Lattice parameter c and lattice parameter b for a set of crystals of space group Pm that contain nickel

The following table gathers calculated lattice parameter c and lattice parameter b for 13 crystals of space group Pm that contain nickel. The calculations were performed in SIESTA 5.4.2 at the LDA level.

```
crystal,c (Å),b (Å)
Ni3PdSi4,5.658,3.3198
Ni3IrSi4,5.699,3.3228
Ni3PtSi2Ge2,5.747,3.4430
Ni3PdGe4,5.815,3.4458
NiPd2PtSi4,5.836,3.4613
NiPt3Si4,5.849,3.5218
NiPdPt2Si4,5.869,3.4977
Ni3PdSn4,5.912,3.8156
CoNiPt2Ge4,5.972,3.5475
NiPdIr2SiGe3,6.058,3.5118
NiPd2RuSi4,6.176,3.1118
Hf3NiSi4,6.613,3.7547
ZrHf2Ti3Al2Ni,7.524,3.1313
```

The lattice parameter b ranges from 3.1118 Å for NiPd2RuSi4 to 3.8156 Å for Ni3PdSn4. As far as these crystals are concerned, the lattice parameter b and the lattice parameter c seem to vary independently. Consider NiPd2RuSi4 and ZrHf2Ti3Al2Ni. Their lattice parameters b are nearly equal, 3.1118 Å against 3.1313 Å, whereas their lattice parameters c, 6.176 Å against 7.524 Å, are not.